**Results for crystals of space group Cm: minimum optical phonon frequency and Young's modulus**

Using UPET at the PET-MAD-S 1.6 level, we obtain the minimum optical phonon frequency and Young's modulus of 13 crystals of space group Cm, listed in the table.

```
crystal,min. optical phonon at Γ (cm⁻¹),Young's modulus (GPa)
BaMgI2F2,35.0,29.1
Mg2ZnCdSe4,47.5,51.7
Mg10Al3Cd,55.6,59.1
In6Sb3As2P,34.2,59.4
HfMoO5,-129.2,104.2
Al2Ga5InP8,57.1,115.8
YAlIn2N4,96.7,137.3
TaWMo2As6,84.9,169.0
Al2PN,148.0,187.2
Ti4TaW3C4,129.8,258.9
ZrWN,90.3,282.5
Zr3Ti3C2N4,154.7,398.4
HfTi5C3N3,144.7,431.6
```

- Crystals with a higher Young's modulus mostly have a higher minimum optical phonon frequency as well.
- A case that does not fit is the comparison of HfMoO5 (Young's modulus 104.2 GPa, minimum optical phonon frequency -129.2 cm⁻¹) with Mg2ZnCdSe4 (Young's modulus 51.7 GPa, minimum optical phonon frequency 47.5 cm⁻¹), where the higher Young's modulus is accompanied by a lower minimum optical phonon frequency.
- ZrWN and Al2PN also depart from the tendency. ZrWN has the higher Young's modulus of the two, at 282.5 GPa against 187.2 GPa, yet its minimum optical phonon frequency of 90.3 cm⁻¹ is lower than the 148.0 cm⁻¹ of Al2PN.
- The largest value of the Young's modulus belongs to HfTi5C3N3 (431.6 GPa) and the smallest to BaMgI2F2 (29.1 GPa).
- The 3 crystals that contain carbon have a mean Young's modulus of 363.0 GPa, and the others have one of 119.5 GPa.

A negative value in the frequency column marks an imaginary mode. Where such a mode appears, the structure does not remain stable in this form. The protocol does not test whether every crystal here can be made. Some are known only from calculations.